Values of Drude plasma energy, product of resistivity and mean free path and density for 14 crystals of space group F-43m. They were calculated in the unnamed code with r2SCAN.

| crystal | Drude plasma energy (eV) | resistivity × mean free path (×10⁻¹⁶ Ω m²) | density (g/cm³) |
|---|---|---|---|
| TiAlCuPt | 1.883 | 33.798 | 9.70 |
| TaAgPtRu | 2.863 | 36.503 | 15.44 |
| ZrZnNi4 | 2.909 | 16.788 | 8.60 |
| ZrInNi4 | 3.122 | 12.086 | 9.06 |
| TaNbRuW | 3.519 | 20.889 | 14.39 |
| TiTaIrMo | 3.780 | 21.227 | 13.69 |
| TiIrWMo | 4.251 | 11.501 | 14.18 |
| NbNiWMo | 4.846 | 7.848 | 11.88 |
| TiAlRuW | 5.261 | 7.156 | 9.97 |
| InCu4Sn | 6.310 | 13.323 | 8.99 |
| Cu4AgSn | 6.776 | 9.404 | 9.40 |
| TaW2Mo | 7.125 | 8.933 | 16.48 |
| Cu4AuSn | 7.285 | 9.015 | 11.17 |
| AlNiCu2 | 7.964 | 6.715 | 7.58 |

TaW2Mo has the highest density in the table, 16.48 g/cm³. AlNiCu2 has the lowest density, 7.58 g/cm³. There is no clear link between product of resistivity and mean free path and density here. Compare TaW2Mo with Cu4AuSn. Product of resistivity and mean free path: 8.933 ×10⁻¹⁶ Ω m² and 9.015 ×10⁻¹⁶ Ω m², nearly the same. Density: 16.48 g/cm³ and 11.17 g/cm³, clearly different. Split the table by whether the crystals contain tantalum. The 4 that do have a mean density of 15.00 g/cm³. The others average 10.05 g/cm³.